## Calculated maximum zone-centre phonon frequency without LO shift, volume per atom, minimum direct gap and electronic permittivity for crystals of four elements

The table below lists the maximum zone-centre phonon frequency without LO shift, volume per atom, minimum direct gap and electronic permittivity of 6 crystals of four elements, as calculated with PBEsol in VASP.

| crystal | max. phonon at Γ, no LO shift (cm⁻¹) | volume per atom (Å³) | minimum direct gap (eV) | electronic relative permittivity |
|---|---|---|---|---|
| K2CaC2O6 (R-3m) | 1419 | 13.7 | 4.4 | 2.612 |
| Mg2HfTiO6 (I4/m) | 900 | 11.2 | 2.6 | 5.310 |
| K2TaNbO6 (P4mm) | 868 | 12.7 | 1.8 | 5.737 |
| K2InAgF6 (Fm-3m) | 502 | 17.3 | 1.4 | 2.512 |
| K2SnAs2S6 (P-3) | 387 | 25.3 | 1.6 | 6.305 |
| CsCdI2Br (Pmmm) | 160 | 37.7 | 1.4 | 4.573 |

The volume per atom and the maximum zone-centre phonon frequency without LO shift tend to move in opposite directions: where the volume per atom is larger, the maximum zone-centre phonon frequency without LO shift is usually lower. Not every pair follows this pattern. For K2CaC2O6 the volume per atom is 13.7 Å³ and for Mg2HfTiO6 it is 11.2 Å³, so K2CaC2O6 has the larger volume per atom, yet the maximum zone-centre phonon frequency without LO shift of K2CaC2O6, 1419 cm⁻¹, is higher than the 900 cm⁻¹ of Mg2HfTiO6. Of the crystals listed, CsCdI2Br has the largest volume per atom, 37.7 Å³, and Mg2HfTiO6 the smallest, 11.2 Å³. Separating the 3 crystals that contain oxygen from the others gives mean volumes per atom of 12.5 Å³ and 26.8 Å³, respectively.